**Results for crystals of space group I-42d that contain tellurium: lattice parameter c and volume per atom**

In the table below are the lattice parameter c and volume per atom of 6 crystals of space group I-42d that contain tellurium. These values were not taken from elsewhere but calculated by us with PBE+D3 in CP2K. No calculation stands behind the mean atomic mass, which we obtained from the formula of each crystal.

| crystal | c (Å) | mean atomic mass (u) | volume per atom (Å³) |
|---|---|---|---|
| MgCdTe2 | 13.0169 | 98 | 34.308 |
| AgInTe2 | 12.8894 | 119 | 33.954 |
| InCuTe2 | 12.5384 | 108 | 30.467 |
| GaAgTe2 | 12.2042 | 108 | 30.744 |
| GaCuTe2 | 12.1114 | 97 | 27.812 |
| SnTe2 | 11.9756 | 125 | 37.895 |

Of all the entries, MgCdTe2 shows the largest lattice parameter c, namely 13.0169 Å, and SnTe2 the smallest, namely 11.9756 Å. No consistent trend links the lattice parameter c to the mean atomic mass across these crystals.